**Calculated Young's modulus, elastic constant C13 and basal-plane product of resistivity and mean free path of crystals of space group P4/mmm**

The following values of Young's modulus, elastic constant C13 and basal-plane product of resistivity and mean free path were calculated for 10 crystals of space group P4/mmm with r2SCAN, using the unnamed plane-wave code.

| crystal | Young's modulus (GPa) | C13 (GPa) | basal-plane product of resistivity and mean free path (×10⁻¹⁶ Ω m²) |
|---|---|---|---|
| Ta3Nb | 158.99 | 158.57 | 4.458 |
| NbIr | 291.62 | 196.03 | 5.814 |
| TaNbW2 | 195.32 | 188.21 | 6.428 |
| TiTaCN | 508.50 | 136.77 | 7.163 |
| NbAl2Ir | 206.39 | 139.80 | 9.339 |
| NbW3 | 328.87 | 177.93 | 9.919 |
| CaCuO2 | 188.65 | 34.24 | 12.410 |
| Nb2RuMo | 259.97 | 138.23 | 15.071 |
| TaWGe4 | 338.26 | 87.80 | 15.684 |
| HfTiGe2 | 124.76 | 42.98 | 34.988 |

At 34.988 ×10⁻¹⁶ Ω m², the basal-plane product of resistivity and mean free path of HfTiGe2 is the largest in the set. That of Ta3Nb, 4.458 ×10⁻¹⁶ Ω m², is the smallest. Across the table, the elastic constant C13 generally falls as the basal-plane product of resistivity and mean free path rises. The tendency does not hold for TaNbW2 and Ta3Nb. Although TaNbW2 has the larger basal-plane product of resistivity and mean free path, 6.428 ×10⁻¹⁶ Ω m² compared with 4.458 ×10⁻¹⁶ Ω m², its elastic constant C13 of 188.21 GPa is higher than the 158.57 GPa of Ta3Nb. Likewise, NbW3 has a larger basal-plane product of resistivity and mean free path than TiTaCN (9.919 ×10⁻¹⁶ Ω m² and 7.163 ×10⁻¹⁶ Ω m², respectively), while the elastic constant C13 of NbW3 (177.93 GPa) is higher than that of TiTaCN (136.77 GPa). Crystals that contain niobium, 6 in number, average a basal-plane product of resistivity and mean free path of 8.505 ×10⁻¹⁶ Ω m². The rest average 17.561 ×10⁻¹⁶ Ω m².